## Calculated effective electron mass, minimum direct gap and effective hole mass of crystals of space group P3m1

For 7 crystals of space group P3m1 we list here the effective electron mass, minimum direct gap and effective hole mass, which were obtained from calculations with MS2, carried out in VASP 6.6.1. The crystal structures used here had been relaxed beforehand with PBE. The mean atomic mass in the table is not a result of the calculations but follows directly from the chemical formula.

\begin{tabular}{lrrrr}
\hline
crystal & mean atomic mass (u) & electron mass (mₑ) & minimum direct gap (eV) & hole mass (mₑ) \\
\hline
ScInN2 & 46.9 & 0.20 & 0.8 & 0.6 \\
Al7GaN8 & 23.2 & 0.31 & 3.6 & 0.8 \\
YAl7N8 & 24.4 & 0.46 & 2.9 & 1.1 \\
Mg4SiGeO8 & 23.3 & 0.40 & 4.1 & 3.7 \\
Al7BN8 & 19.5 & 0.33 & 4.3 & 0.9 \\
Pb2SeS & 131.4 & 0.32 & 1.4 & 0.4 \\
Al7InN8 & 26.0 & 0.47 & 1.5 & 0.8 \\
\hline
\end{tabular}

- The largest minimum direct gap in the table belongs to Al7BN8 and the smallest to ScInN2, the two values being 4.3 eV and 0.8 eV.
- The mean atomic mass broadly moves against the minimum direct gap, so that crystals whose minimum direct gap is larger tend to have a mean atomic mass that is lower.
- The tendency does not hold everywhere. Compared with Al7GaN8, Mg4SiGeO8 has the larger minimum direct gap (4.1 eV against 3.6 eV) but a mean atomic mass that is higher, 23.3 u against 23.2 u.